Please find below the work function and density of states near the Fermi level of 15 films with (100) faces, which I calculated with PBEsol in the unnamed code.

| crystal | crystal structure | film | work function (eV) | DOS within 0.2 eV of the Fermi level (states/eV per atom) |
|---|---|---|---|---|
| FeNi(100) | C2/m | 16.2 Å | 5.026 | 1.0 |
| NiRhAs(100) | P4/nmm | 8.9 Å | 4.959 | 0.5 |
| WSiGe(100) | I4mm | 8.1 Å | 4.915 | 0.5 |
| VReSi2Sn2(100) | – | 8 Å, Sn at the surface | 4.772 | 0.7 |
| Ni2B(100) | I4/mcm | 7.4 Å | 4.495 | 0.7 |
| CrAl(100) | P4/nmm | 11.9 Å | 4.295 | 0.7 |
| NbW2Mo3(100) | C2/m | 4.7 Å | 4.181 | 1.4 |
| Ta3VW(100) | – | 7 Å, V at the surface | 4.104 | 1.2 |
| In4CuAg(100) | I422 | 10.2 Å | 4.042 | 0.5 |
| Ta8Pd(100) | – | 10 Å, Ta at the surface | 4.027 | 1.1 |
| Hf2SiC(100) | Pmn2_1 | 4.8 Å | 3.634 | 0.8 |
| LaNiBP(100) | P4/nmm | 6.0 Å | 3.570 | 0.6 |
| ZrHfN(100) | Pmn2_1 | 8.1 Å | 3.212 | 0.8 |
| ZrTi5N6(100) | C2/m | 19.2 Å | 3.039 | 0.4 |
| La2InNi2(100) | P4/mbm | 15.0 Å | 2.701 | 0.7 |

- The density of states near the Fermi level is highest for NbW2Mo3(100) and lowest for ZrTi5N6(100), at 1.4 states/eV per atom and 0.4 states/eV per atom.
- I see no clear relation between the density of states near the Fermi level and the work function in this table.
- The 3 crystals that contain tungsten have a mean density of states near the Fermi level of 1.0 states/eV per atom, the others one of 0.7 states/eV per atom.